# Calculated outward shift of the neighbours, maximum shift of a host atom and defect formation energy of point defects in crystals that contain aluminium

We ran PET-OMat-S calculations in UPET 0.3.1 for 8 point defects in crystals that contain aluminium. The table shows the resulting outward shift of the neighbours, maximum shift of a host atom and defect formation energy.

| crystal | crystal structure | defect | mean outward shift of neighbours (Å) | max. shift of a host atom (Å) | defect formation energy (eV) |
|---|---|---|---|---|---|
| Al6InSb7 | R3m | Sb vacancy (site 6 of 7), cell of 41 atoms | -0.2 | 0.85 | 3.1 |
| AlInSbP | Pmm2 | Al vacancy, cell of 31 atoms | -0.2 | 0.51 | 2.4 |
| GaAlAs2 | P3m1 | As vacancy (site 5 of 6), cell of 47 atoms | -0.2 | 0.32 | 3.7 |
| Al7Cu | C2/m | Al vacancy (site 4 of 4), cell of 23 atoms | 0.0 | 0.26 | 0.6 |
| MgAl3B8 | P6/mmm | Al vacancy (site 2 of 2), cell of 47 atoms | 0.0 | 0.10 | 0.2 |
| Al3Cu | P-3m1 | Cu vacancy, cell of 35 atoms | 0.0 | 0.08 | 0.6 |
| YAl4GaN6 | Cm | Ga-on-Al antisite (site 4 of 4), cell of 36 atoms | 0.1 | 0.07 | 1.9 |
| Al3As2P | P3m1 | P-on-As antisite (site 1 of 2), cell of 54 atoms | -0.1 | 0.06 | -0.3 |

A higher defect formation energy tends to go with a larger maximum shift of a host atom. The Ga-on-Al antisite in YAl4GaN6 and the Al vacancy in MgAl3B8 break the trend. With 1.9 eV, the defect formation energy of the Ga-on-Al antisite in YAl4GaN6 is higher than the 0.2 eV of the Al vacancy in MgAl3B8. The maximum shift of a host atom of the Ga-on-Al antisite in YAl4GaN6 is smaller, though: 0.07 Å against 0.10 Å. The maximum shift of a host atom is largest for the Sb vacancy in Al6InSb7, with 0.85 Å, and smallest for the P-on-As antisite in Al3As2P, with 0.06 Å. We treat the defects as neutral. Atoms are exchanged with the pure elements.